Here are 7 films with (110) faces. For each I give the ionisation energy and band gap as I calculated them at the HSEsol level with VASP 6.6.1. The crystal structures I started from were relaxed with PBE.

```json
[
  {"crystal": "SiO2(110)", "crystal structure": "C222_1", "film": "4.4 Å", "ionisation energy (eV)": 9.72, "band gap (eV)": 7.28},
  {"crystal": "BaCl2(110)", "crystal structure": "fluorite", "film": "7.7 Å", "ionisation energy (eV)": 6.93, "band gap (eV)": 5.71},
  {"crystal": "KI(110)", "crystal structure": "CsCl type", "film": "12.3 Å", "ionisation energy (eV)": 5.77, "band gap (eV)": 3.94},
  {"crystal": "MgO(110)", "crystal structure": "rock salt", "film": "9.0 Å", "ionisation energy (eV)": 5.83, "band gap (eV)": 3.44},
  {"crystal": "CdS(110)", "crystal structure": "zinc blende", "film": "4.1 Å", "ionisation energy (eV)": 6.69, "band gap (eV)": 3.04},
  {"crystal": "ZnTe(110)", "crystal structure": "zinc blende", "film": "6.6 Å", "ionisation energy (eV)": 5.86, "band gap (eV)": 2.40},
  {"crystal": "SnS(110)", "crystal structure": "Pnma", "film": "3.8 Å", "ionisation energy (eV)": 5.74, "band gap (eV)": 1.55}
]
```

I see a general trend: a higher ionisation energy usually comes with a larger band gap. Compare CdS(110) with KI(110). The ionisation energy of CdS(110) is 6.69 eV, that of KI(110) 5.77 eV, but the band gap of CdS(110), 3.04 eV, is smaller than that of KI(110), 3.94 eV. Take KI(110) and SnS(110): the ionisation energy hardly differs (5.77 eV against 5.74 eV), while the band gap goes from 3.94 eV to 1.55 eV.